Table of work function and surface energy: films with (100) faces

This table holds the work function and surface energy of 12 films with (100) faces, calculated with PBEsol in VASP 6.6.1.

| crystal | crystal structure | film | work function (eV) | surface energy (J/m²) |
|---|---|---|---|---|
| IrWO4(100) | Cmmm | 9.8 Å | 5.456 | 1.908 |
| Ir6Ru(100) | C2/m | 8.5 Å | 5.212 | 3.589 |
| Ni3Sn(100) | Pmmn | 4.2 Å | 4.751 | 1.622 |
| Ni5Pd(100) | C2/m | 11.3 Å | 4.683 | 2.425 |
| InNi2Sb(100) | Pmn2_1 | 5.8 Å | 4.602 | 1.295 |
| ZrSiTe(100) | P4/nmm | 20.4 Å | 4.306 | 1.564 |
| CaNi2Ge2(100) | I4/mmm | 4.0 Å | 4.001 | 1.264 |
| KNi2Sb2P2(100) | Immm | 6.3 Å | 3.927 | 0.797 |
| Ti2Mo2CN(100) | Imm2 | 8.4 Å | 3.837 | 2.200 |
| TiTaSi2(100) | Immm | 3.5 Å | 3.728 | 2.256 |
| ZrNb3(100) | Cmmm | 11.5 Å | 3.538 | 2.181 |
| ZrTi2N3(100) | C2/m | 6.5 Å | 2.499 | 1.307 |

In this set, knowing the surface energy of a crystal tells me little about its work function. The surface energy ranges from 0.797 J/m² for KNi2Sb2P2(100) to 3.589 J/m² for Ir6Ru(100).